### Density, volume per atom and band gap across a set of crystals with the rutile structure that contain fluorine

The values in this table were calculated, not taken from elsewhere: density, volume per atom and band gap for 8 crystals with the rutile structure that contain fluorine, from PBE runs in the unnamed code. The mean atomic mass was not a result of the calculations but followed from the formula.

```
crystal  density (g/cm³)  volume per atom (Å³)  band gap (eV)  mean atomic mass (u)
MgF2                 3.0                 11.38            6.8                    21
BaF2                 4.0                 24.38            6.1                    58
ZnF2                 4.7                 12.20            3.5                    34
CdF2                 5.2                 16.01            2.9                    50
Fe2F                 5.5                 13.20            0.0                    44
PbF2                 6.4                 21.26            3.8                    82
WF2                  8.6                 14.27            0.0                    74
IrF2                 9.4                 13.56            0.0                    77
```

Crystals with a higher density mostly had a smaller band gap. PbF2 and CdF2 did not fit this. The density of PbF2 was higher (6.4 g/cm³ against 5.2 g/cm³), but its band gap was larger, 3.8 eV against 2.9 eV.

With PBE, volumes tend to come out a little larger than measured, which makes the densities slightly low.